The following table gives calculated values for the density of states near the Fermi level and maximum shift of a host atom of 8 tantalum vacancies. The calculations were carried out in VASP with PBEsol.

| crystal | crystal structure | defect | DOS within 0.4 eV of the Fermi level (states/eV per atom) | max. shift of a host atom (Å) |
|---|---|---|---|---|
| Ta2V | I4/mmm | Ta vacancy, cell of 26 atoms | 1.4 | 0.148 |
| TaV4Mo | F-43m | Ta vacancy, cell of 23 atoms | 1.1 | 0.110 |
| Ta3Ni2Si | Fd-3m | Ta vacancy, cell of 23 atoms | 0.9 | 0.066 |
| TiTaSi2 | R-3m | Ta vacancy, cell of 27 atoms | 0.6 | 0.532 |
| Ta2AsP | Imm2 | Ta vacancy (next to 4 As and 2 P), cell of 35 atoms | 0.4 | 0.095 |
| TaWMo2C4 | P3m1 | Ta vacancy, cell of 31 atoms | 0.2 | 0.100 |
| HfTa2C3 | P2/m | Ta vacancy (site 2 of 3), cell of 23 atoms | 0.2 | 0.089 |
| TaNb2N3 | P-62m | Ta vacancy, cell of 35 atoms | 0.2 | 0.167 |

For the crystals listed, density of states near the Fermi level and maximum shift of a host atom appear to be unrelated.